Here you will find 8 crystals of three elements together with their longitudinal speed of sound, minimum direct gap and shear modulus. Every value comes from a PBEsol+D3 calculation run in GPAW.

```json
[
  {"crystal": "CsZnCl3 (cubic perovskite)", "longitudinal speed of sound (km/s)": 4.26, "minimum direct gap (eV)": 1.7, "shear modulus (GPa)": 23.8},
  {"crystal": "CsCdBr3 (cubic perovskite)", "longitudinal speed of sound (km/s)": 3.35, "minimum direct gap (eV)": 1.2, "shear modulus (GPa)": 16.3},
  {"crystal": "Zn3Te2Se (I-4m2)", "longitudinal speed of sound (km/s)": 4.00, "minimum direct gap (eV)": 1.1, "shear modulus (GPa)": 25.3},
  {"crystal": "GaInP2 (P-4m2)", "longitudinal speed of sound (km/s)": 5.38, "minimum direct gap (eV)": 1.0, "shear modulus (GPa)": 39.2},
  {"crystal": "CsNa2Sb (Heusler)", "longitudinal speed of sound (km/s)": 2.91, "minimum direct gap (eV)": 0.9, "shear modulus (GPa)": 10.9},
  {"crystal": "Cd3Te2Se (I-4m2)", "longitudinal speed of sound (km/s)": 3.37, "minimum direct gap (eV)": 0.6, "shear modulus (GPa)": 13.9},
  {"crystal": "CsGeBr3 (cubic perovskite)", "longitudinal speed of sound (km/s)": 3.42, "minimum direct gap (eV)": 0.2, "shear modulus (GPa)": 17.4},
  {"crystal": "CsNa2Bi (Heusler)", "longitudinal speed of sound (km/s)": 2.53, "minimum direct gap (eV)": 0.2, "shear modulus (GPa)": 10.5}
]
```

As a rule of thumb for this set, the higher the longitudinal speed of sound, the higher the shear modulus, with some exceptions. An example that goes the other way: the longitudinal speed of sound of CsZnCl3 (4.26 km/s) is higher than that of Zn3Te2Se (4.00 km/s), and still CsZnCl3 has a lower shear modulus, 23.8 GPa compared with 25.3 GPa. If you split the table, the 5 crystals that contain caesium come to a mean shear modulus of 15.8 GPa, compared with 26.1 GPa for the rest. At the upper end of the shear modulus range is GaInP2, with 39.2 GPa. At the lower end is CsNa2Bi, with 10.5 GPa.